### Band gap and formation energy for a set of crystals that contain selenium

Listed are 9 crystals that contain selenium together with their band gap and formation energy. The values were calculated in VASP with revTPSS. The mean atomic mass is included for reference. It is derived from the composition, not calculated.

| crystal | structure | band gap (eV) | mean atomic mass (u) | formation energy (eV/atom) |
|---|---|---|---|---|
| Mg3SeO2 | P-3m1 | 0.00 | 30.65 | -2.00 |
| Mg4Se3S | R3m | 2.88 | 45.77 | -1.35 |
| Rb2CdSe2O6 | R-3m | 3.96 | 48.84 | -1.26 |
| MgSe | zinc blende | 2.87 | 51.64 | -1.32 |
| MgSe | NiAs type | 2.70 | 51.64 | -1.36 |
| Tl2CdSe2O6 | R-3m | 3.07 | 70.46 | -0.88 |
| CuSe | rock salt | 0.00 | 71.26 | -0.03 |
| RuSe2 | rutile | 0.00 | 86.34 | -0.10 |
| CdSe | rock salt | 0.00 | 95.69 | -0.49 |

At the upper end of the formation energy values stands CuSe, with -0.03 eV/atom. At the lower end stands Mg3SeO2, with -2.00 eV/atom. For most pairs of crystals in the table, the one with the higher formation energy also has the higher mean atomic mass. One departure from this pattern concerns CuSe and CdSe. The formation energy of CuSe is higher (-0.03 eV/atom against -0.49 eV/atom), while its mean atomic mass is lower (71.26 u against 95.69 u). Averaged over the 4 crystals that contain magnesium, the formation energy is -1.51 eV/atom. For the others it is -0.55 eV/atom.